# Maximum shift of a host atom, outward shift of the neighbours and defect formation energy of point defects in crystals that contain nitrogen, calculated values

This brief covers 6 point defects in crystals that contain nitrogen. Their maximum shift of a host atom, outward shift of the neighbours and defect formation energy, as listed in the table, were calculated with PET-MAD-S 1.6+D3(BJ) in UPET 0.3.1.

| crystal | crystal structure | defect | max. shift of a host atom (Å) | mean outward shift of neighbours (Å) | defect formation energy (eV) |
|---|---|---|---|---|---|
| Y2ScInN4 | R3m | Sc-on-In antisite, cell of 32 atoms | 0.04 | −0.040 | −4.3 |
| Si3Ge3N8 | P-6 | Si-on-Ge antisite, cell of 28 atoms | 0.09 | −0.079 | −2.6 |
| YSc2GaN4 | R3m | Y-on-Ga antisite, cell of 32 atoms | 0.12 | 0.101 | −2.5 |
| SiGe5N8 | Pm | Si-on-Ge antisite (site 4 of 5), cell of 28 atoms | 0.09 | −0.080 | −2.5 |
| AlIn2N3 | P3m1 | N vacancy (site 2 of 6), cell of 47 atoms | 0.36 | 0.050 | 3.3 |
| YSc4N5 | Immm | N vacancy (site 1 of 3), cell of 29 atoms | 0.11 | 0.104 | 4.5 |

The table shows a tendency for defect formation energy and maximum shift of a host atom to increase together: where the defect formation energy is higher, the maximum shift of a host atom is mostly larger. The tendency does not hold for the N vacancy in YSc4N5 compared with the Y-on-Ga antisite in YSc2GaN4. Although the defect formation energy of the N vacancy in YSc4N5 is higher, 4.5 eV as opposed to −2.5 eV, its maximum shift of a host atom of 0.11 Å is smaller than the 0.12 Å of the Y-on-Ga antisite in YSc2GaN4.

Defect energies are stated for neutral defects, with atoms exchanged with the pure elements.